# Computed electron affinity, band gap and ionisation energy for a set of films that contain aluminium

For 12 films that contain aluminium, the electron affinity, band gap and ionisation energy listed here were calculated with r2SCAN, using GPAW. The structures used here had been relaxed beforehand with PBE.

| crystal | crystal structure | film | electron affinity (eV) | band gap (eV) | ionisation energy (eV) |
|---|---|---|---|---|---|
| AlGa5N6(10-10) | P31m | 9.6 Å | 3.78 | 2.38 | 6.168 |
| Al2GaAsP2(11-20) | P3m1 | 3.9 Å | 3.65 | 2.37 | 6.020 |
| AlP(11-20) | wurtzite | 11.7 Å | 3.84 | 2.20 | 6.043 |
| AlGaSbAs(010) | Cm | 4.2 Å | 3.70 | 1.91 | 5.610 |
| Al3Ga2As2P3(100) | Imm2 | 7.9 Å | 4.10 | 1.64 | 5.738 |
| AlGa2N3(010) | Imm2 | 4.8 Å | 3.97 | 1.63 | 5.598 |
| AlGa2As2P(100) | Imm2 | 8.0 Å | 4.05 | 1.46 | 5.509 |
| Al4GaP5(100) | I-4 | 17.4 Å | 4.64 | 1.17 | 5.813 |
| AlAs(110) | zinc blende | 10.1 Å | 4.49 | 1.13 | 5.623 |
| AlGaAsN(11-20) | P3m1 | 7.2 Å | 4.50 | 0.75 | 5.248 |
| Al2Ga2InAs5(010) | Cm | 6.2 Å | 4.74 | 0.66 | 5.403 |
| GaAlAs2(11-20) | R3m | 6.1 Å | 4.86 | 0.61 | 5.464 |

Of the crystals listed, GaAlAs2(11-20) has the largest electron affinity, 4.86 eV, and Al2GaAsP2(11-20) the smallest, 3.65 eV. A larger band gap is, for the most part, accompanied by a smaller electron affinity. One exception is AlGa5N6(10-10): its band gap is larger than that of Al2GaAsP2(11-20) (2.38 eV against 2.37 eV), yet its electron affinity, 3.78 eV, is larger than that of Al2GaAsP2(11-20), 3.65 eV.